Mean nearest-neighbour distance and transverse speed of sound of crystals that contain platinum

For 18 crystals that contain platinum, the mean nearest-neighbour distance and transverse speed of sound were calculated with PET-OMat-S. The calculations were done in UPET. The table shows the results.

```json
[
  {"crystal": "Ti4Al7Pt", "structure": "Pmmm", "mean nearest-neighbour distance (Å)": 2.769, "transverse speed of sound (km/s)": 3.6},
  {"crystal": "Sc2V2CuPt", "structure": "P4/mmm", "mean nearest-neighbour distance (Å)": 2.744, "transverse speed of sound (km/s)": 2.1},
  {"crystal": "YNiPt4", "structure": "Cmmm", "mean nearest-neighbour distance (Å)": 2.653, "transverse speed of sound (km/s)": 2.1},
  {"crystal": "AlFePtRh", "structure": "Pmmm", "mean nearest-neighbour distance (Å)": 2.641, "transverse speed of sound (km/s)": 2.5},
  {"crystal": "FeCoPtMo", "structure": "P4/nmm", "mean nearest-neighbour distance (Å)": 2.629, "transverse speed of sound (km/s)": 2.7},
  {"crystal": "Al4NiCu2Pt", "structure": "Pmm2", "mean nearest-neighbour distance (Å)": 2.558, "transverse speed of sound (km/s)": 2.4},
  {"crystal": "CoNiPt2", "structure": "P3m1", "mean nearest-neighbour distance (Å)": 2.538, "transverse speed of sound (km/s)": 2.1},
  {"crystal": "Fe9CoPt2", "structure": "P4/mmm", "mean nearest-neighbour distance (Å)": 2.518, "transverse speed of sound (km/s)": 2.4},
  {"crystal": "FeCo6Pt", "structure": "P4/mmm", "mean nearest-neighbour distance (Å)": 2.513, "transverse speed of sound (km/s)": 2.8},
  {"crystal": "Fe2Co3Ni2Pt", "structure": "Pmmm", "mean nearest-neighbour distance (Å)": 2.501, "transverse speed of sound (km/s)": 2.9},
  {"crystal": "Fe2Ni9Pt", "structure": "Cmmm", "mean nearest-neighbour distance (Å)": 2.476, "transverse speed of sound (km/s)": 3.0},
  {"crystal": "NbPt2Si3", "structure": "Pmc2_1", "mean nearest-neighbour distance (Å)": 2.473, "transverse speed of sound (km/s)": 2.8},
  {"crystal": "NiPdPt2Ge4", "structure": "Pm", "mean nearest-neighbour distance (Å)": 2.471, "transverse speed of sound (km/s)": 2.0},
  {"crystal": "VPd2PtSi4", "structure": "Pm", "mean nearest-neighbour distance (Å)": 2.467, "transverse speed of sound (km/s)": 2.7},
  {"crystal": "Co2Pt2SiGe3", "structure": "Pm", "mean nearest-neighbour distance (Å)": 2.377, "transverse speed of sound (km/s)": 2.5},
  {"crystal": "NiPtSi2", "structure": "Pmn2_1", "mean nearest-neighbour distance (Å)": 2.364, "transverse speed of sound (km/s)": 2.6},
  {"crystal": "Co2PtSi6", "structure": "Immm", "mean nearest-neighbour distance (Å)": 2.345, "transverse speed of sound (km/s)": 2.7},
  {"crystal": "Mg2TiMnPt2O8", "structure": "C2/m", "mean nearest-neighbour distance (Å)": 1.972, "transverse speed of sound (km/s)": 2.5}
]
```

I could not find a clear trend between the mean nearest-neighbour distance and the transverse speed of sound in this table. A similar mean nearest-neighbour distance does not mean a similar transverse speed of sound. NiPdPt2Ge4 and VPd2PtSi4 show this with a mean nearest-neighbour distance of 2.471 Å and 2.467 Å, but a transverse speed of sound of 2.0 km/s and 2.7 km/s. Among these crystals, the mean nearest-neighbour distance is largest for Ti4Al7Pt, with 2.769 Å. It is smallest for Mg2TiMnPt2O8, with 1.972 Å. Some of these crystals exist only on paper. Calculations like ours cannot show whether all of them can be made.